## Volume per atom and minimum direct gap of crystals of space group Pmm2

The table lists volume per atom and minimum direct gap for 11 crystals of space group Pmm2, calculated with GFN1-xTB in tblite. Mean atomic masses follow from the chemical formulas and are not results of the calculations.

| crystal | volume per atom (Å³) | mean atomic mass (u) | minimum direct gap (eV) |
|---|---|---|---|
| HfSi5Ge2C4 | 15.09 | 43 | 0.240 |
| SiGe | 23.15 | 50 | 0.282 |
| Si5GeC2 | 16.13 | 30 | 0.650 |
| Si5Ge2PbC4 | 15.30 | 45 | 0.723 |
| SiC3 | 11.24 | 16 | 0.963 |
| WMo3Se8 | 19.74 | 92 | 1.236 |
| W3MoSe4S4 | 17.98 | 91 | 1.349 |
| B4As3N | 11.21 | 35 | 1.424 |
| W2SeS3 | 17.46 | 90 | 1.654 |
| B4P3N | 10.32 | 19 | 2.094 |
| B4AsN3 | 7.64 | 20 | 2.414 |

Of the crystals listed, SiGe has the largest volume per atom (23.15 Å³) and B4AsN3 the smallest volume per atom (7.64 Å³). Where the mean atomic mass is higher, the volume per atom is mostly larger as well. The trend does not hold for HfSi5Ge2C4 and Si5GeC2. With 43 u against 30 u, the mean atomic mass of HfSi5Ge2C4 is higher, while its volume per atom, 15.09 Å³ against 16.13 Å³, is smaller. A further deviation concerns W3MoSe4S4 and SiGe. Although W3MoSe4S4 has the higher mean atomic mass (91 u, compared with 50 u for SiGe), its volume per atom is smaller, at 17.98 Å³ compared with 23.15 Å³ for SiGe. The 3 crystals that contain boron have a mean volume per atom of 9.72 Å³, the others one of 17.01 Å³.